## Calculated ionisation energy, electron affinity and band gap of films with (100) faces that contain oxygen

All entries in the table below, the ionisation energy, electron affinity and band gap of 6 films with (100) faces that contain oxygen, are results of calculations with vdW-DF-cx performed in VASP. All structures were first relaxed with PBEsol and then used as they were.

| crystal | crystal structure | film | ionisation energy (eV) | electron affinity (eV) | band gap (eV) |
|---|---|---|---|---|---|
| SiO2(100) | rutile | 6.3 Å | 8.9 | 4.13 | 4.7 |
| HfTiO4(100) | Pmn2_1 | 3.9 Å | 7.7 | 3.38 | 4.3 |
| CsCNO(100) | Pnma | 11.7 Å | 5.9 | 1.85 | 4.0 |
| ZrO2(100) | P4_2/nmc | 9.0 Å | 5.2 | 2.24 | 3.0 |
| KLaTi2O6(100) | I-42m | 10.9 Å | 6.3 | 3.84 | 2.4 |
| SnSiO4(100) | P-42_1m | 8.9 Å | 7.8 | 5.78 | 2.0 |

- As a rule, crystals with a larger electron affinity also tend to have a higher ionisation energy, though the tendency is not strict.
- One exception is ZrO2(100): its electron affinity of 2.24 eV is larger than that of CsCNO(100) (1.85 eV), but its ionisation energy, 5.2 eV, is lower than the 5.9 eV of CsCNO(100).
- The electron affinity is largest for SnSiO4(100) (5.78 eV) and smallest for CsCNO(100) (1.85 eV).